## Calculated change in volume per atom and maximum gap near the Fermi level of zinc-doped crystals

Below are change in volume per atom and maximum gap near the Fermi level of 11 zinc-doped crystals, all computed with PBE in VASP.

\begin{tabular}{lrrrr}
\hline
crystal & crystal structure & defect & change in volume (\%) & max. gap near the Fermi level (eV) \\
\hline
InBr & Cmcm & Zn-doped, cell of 24 atoms & -4.7 & 0.73 \\
Cu2S3O12 & R-3 & Zn-doped, cell of 34 atoms & -1.1 & 4.87 \\
ScInN2 & P-3m1 & Zn-doped, cell of 36 atoms & -0.9 & 0.69 \\
LiNbWO6 & R3 & Zn-doped, cell of 36 atoms & -0.7 & 2.04 \\
AlSb & wurtzite & Zn-doped, cell of 36 atoms & -0.3 & 0.88 \\
GaP & zinc blende & Zn-doped, cell of 32 atoms & -0.2 & 1.53 \\
Al2GaN3 & P6\_3mc & Zn-doped, cell of 48 atoms & 0.2 & 2.82 \\
GaInO3 & P6\_3/mmc & Zn-doped, cell of 30 atoms & 0.8 & 1.18 \\
AlGaIn2N4 & P3m1 & Zn-doped, cell of 32 atoms & 0.9 & 0.48 \\
Li2HfWO6 & R3 & Zn-doped, cell of 40 atoms & 1.0 & 3.02 \\
CaLiIrH6 & F-43m & Zn-doped, cell of 36 atoms & 1.4 & 2.80 \\
\hline
\end{tabular}

Change in volume per atom ranges from -4.7 % for Zn-doped InBr to 1.4 % for Zn-doped CaLiIrH6. Change in volume per atom and maximum gap near the Fermi level are not clearly related in these data.